Calculated volume per atom, product of resistivity and mean free path and Drude plasma energy of crystals of two elements

The table below lists the volume per atom, product of resistivity and mean free path and Drude plasma energy of 9 crystals of two elements, calculated with AM05 in VASP.

| crystal | structure | volume per atom (Å³) | resistivity × mean free path (×10⁻¹⁶ Ω m²) | Drude plasma energy (eV) |
|---|---|---|---|---|
| TiC | rock salt | 9.88 | 23.84 | 3.573 |
| HfB2 | P6/mmm | 9.69 | 21.56 | 4.762 |
| TiOs | CsCl type | 14.28 | 18.19 | 4.650 |
| AlCo | CsCl type | 11.24 | 16.80 | 4.061 |
| GaCo | CsCl type | 11.42 | 13.51 | 4.288 |
| CaLi | CsCl type | 31.21 | 11.17 | 5.376 |
| CoSi2 | fluorite | 12.43 | 9.19 | 6.477 |
| NbRh | P4/mmm | 15.25 | 5.62 | 7.742 |
| AlRu | CsCl type | 13.15 | 5.53 | 7.860 |

The largest volume per atom in the table belongs to CaLi, at 31.21 Å³. The smallest belongs to HfB2, at 9.69 Å³. In most cases, a crystal with a larger volume per atom has a smaller product of resistivity and mean free path. CaLi and AlRu run against this tendency. CaLi has the larger volume per atom of the two (31.21 Å³ against 13.15 Å³), yet its product of resistivity and mean free path is larger (11.17 ×10⁻¹⁶ Ω m² against 5.53 ×10⁻¹⁶ Ω m²).